Calculations with r2SCAN, carried out in VASP 6.6.1, give the distance to the site's neighbours, change in volume per atom and density of states near the Fermi level of the 9 point defects in crystals that contain hafnium listed below.

| crystal | crystal structure | defect | mean distance to neighbours (Å) | change in volume (%) | DOS within 0.4 eV of the Fermi level (states/eV per atom) |
|---|---|---|---|---|---|
| ZrHfSn | P-62m | Nb-doped, cell of 27 atoms | 2.818 | -0.60 | 0.50 |
| HfTi2N3 | P-3m1 | W-doped, cell of 24 atoms | 2.221 | -1.28 | 0.39 |
| ZrHf4TiN6 | Cm | 25% Nb | 2.258 | -1.16 | 0.33 |
| HfWO4 | Pc | Cl-doped, cell of 24 atoms | 2.490 | 4.02 | 0.31 |
| HfTiSi3Ge | C2 | 25% Sb | 2.837 | 1.97 | 0.29 |
| HfTi2CN2 | P-3m1 | Mo-doped, cell of 24 atoms | 2.231 | 0.28 | 0.29 |
| Hf2TiCN2 | P3m1 | Ge-doped, cell of 24 atoms | 2.431 | 5.20 | 0.29 |
| HfTaC2 | P4/mmm | 12.5% N | 2.318 | -0.18 | 0.24 |
| Hf4C3N | Pm-3m | 25% Y | 2.348 | 6.18 | 0.12 |

The density of states near the Fermi level spans from 0.12 states/eV per atom for Hf4C3N with 25% Y up to 0.50 states/eV per atom for Nb-doped ZrHfSn. Where the density of states near the Fermi level is higher, the change in volume per atom is mostly smaller. Compared with HfTaC2 with 12.5% N, Cl-doped HfWO4 has the higher density of states near the Fermi level (0.31 states/eV per atom against 0.24 states/eV per atom). Even so, its change in volume per atom is larger: 4.02 % against -0.18 %. The 4 crystals that contain carbon have a mean density of states near the Fermi level of 0.23 states/eV per atom, the others one of 0.36 states/eV per atom.